# Results for crystals of four elements: density and volume per atom

The table below lists the density and volume per atom of 14 crystals of four elements, as calculated with PBEsol in VASP 6.6.1. It should be kept in mind that the mean atomic mass follows from the composition and was not calculated.

| crystal | mean atomic mass (u) | density (g/cm³) | volume per atom (Å³) |
|---|---|---|---|
| GaIn2W2C (Amm2) | 113 | 11.0 | 17.2 |
| Li2GePbTe4 (I-4) | 101 | 4.9 | 34.0 |
| Fe4Sb2TeSe (P-6m2) | 84 | 8.6 | 16.2 |
| AlIn6As5N2 (Cm) | 80 | 5.7 | 23.1 |
| BaHfCl2O2 (P4mm) | 70 | 6.2 | 18.7 |
| SrCaW2S6 (P4/mmm) | 69 | 5.5 | 20.7 |
| Ti2PdWSi4 (Pm) | 62 | 7.2 | 14.4 |
| Ba2VInO6 (Fm-3m) | 54 | 6.8 | 13.2 |
| Al8Ni5Cu2Ir (Cmmm) | 52 | 7.0 | 12.3 |
| Ga4AsPN2 (Amm2) | 52 | 5.4 | 15.9 |
| ZrCo3Ni3Si6 (Cmm2) | 47 | 6.6 | 11.9 |
| TiCu2WO6 (R-3) | 45 | 7.3 | 10.3 |
| ZnCdSiO4 (Pmc2_1) | 39 | 6.4 | 10.0 |
| Na2CaSnO4 (C2/m) | 34 | 4.4 | 12.8 |

The largest volume per atom in the table belongs to Li2GePbTe4 (34.0 Å³). The smallest belongs to ZnCdSiO4 (10.0 Å³). The data indicate that mean atomic mass and volume per atom tend to increase together. A higher mean atomic mass is mostly accompanied by a larger volume per atom. One exception is GaIn2W2C, compared with AlIn6As5N2. Although the mean atomic mass of GaIn2W2C is higher (113 u against 80 u), its volume per atom (17.2 Å³) is smaller than that of AlIn6As5N2 (23.1 Å³).